Net spin moment per atom outside the frozen 4f shells and volume per atom of crystals that contain manganese

For 8 crystals that contain manganese, net spin moment per atom outside the frozen 4f shells and volume per atom were calculated with PBE+U in VASP and are tabulated below. The column of mean atomic mass follows directly from each formula.

```
crystal	structure	net moment per atom, without frozen 4f (μB)	volume per atom (Å³)	mean atomic mass (u)
Sm2MnRhO6	P2_1/c	0.4	12.09	55.46
Sm2MnSbO7	Imma	0.4	13.05	53.58
Sm2MnCoO6	P2_1/c	0.6	11.67	51.06
Tm2Mn2O7	Fd-3m	0.5	11.15	50.88
PrMnGeO5	P-1	0.5	12.95	43.56
CaPrMnO4	Aem2	0.6	13.24	42.85
CaNdMn2O6	Pmn2_1	0.7	11.52	39.02
PrMn4Fe3O12	Im-3	1.2	10.69	36.01
```

A mean net spin moment per atom outside the frozen 4f shells of 0.8 μB holds for the 3 crystals that contain praseodymium, compared with 0.5 μB for the others. Where the mean atomic mass is higher, the net spin moment per atom outside the frozen 4f shells is usually smaller. One departure: Sm2MnCoO6 exceeds PrMnGeO5 in mean atomic mass (51.06 u against 43.56 u), while its net spin moment per atom outside the frozen 4f shells of 0.6 μB is larger than the 0.5 μB of PrMnGeO5. Calculations of this kind cannot confirm that every crystal here can be made. Some exist only on paper.